Calculated values of minimum optical phonon frequencies for crystals that contain silicon

The following table collects the calculated minimum optical phonon frequencies of 12 crystals that contain silicon. The calculations were carried out in MACE 0.3.16 at the MACE-MPA-0 level. Mean atomic masses are included for reference. They are fixed by the formula and are not calculated quantities.

```
crystal	min. optical phonon at Γ (cm⁻¹)	mean atomic mass (u)
SiGe2PbS5 (Cm)	-323.5	60
HfSiSn2O8 (Pm)	-146.9	48
ZrPt6Si6 (P6/mmm)	-134.6	110
ZrNiSi4 (P2/c)	-76.8	44
ZrW3Si4 (Cmc2_1)	-58.3	94
Si3GeC (R3m)	57.7	34
SiSn (C2/c)	61.2	73
Si2PbN4 (Cc)	61.4	46
Si2Sn (I-4m2)	74.0	58
SrTiRu2Si2 (P4mm)	86.7	66
Si4GeSnC4 (Imm2)	93.9	35
FeRu2Si (Heusler)	203.4	72
```

For the crystals in the table, the mean atomic mass does not follow the minimum optical phonon frequency in any evident way. With respect to the minimum optical phonon frequency, the extremes are FeRu2Si at 203.4 cm⁻¹ and SiGe2PbS5 at -323.5 cm⁻¹.

Following the usual convention, an imaginary frequency is entered in the table as a negative number, and any such entry indicates that the structure in this form is not stable.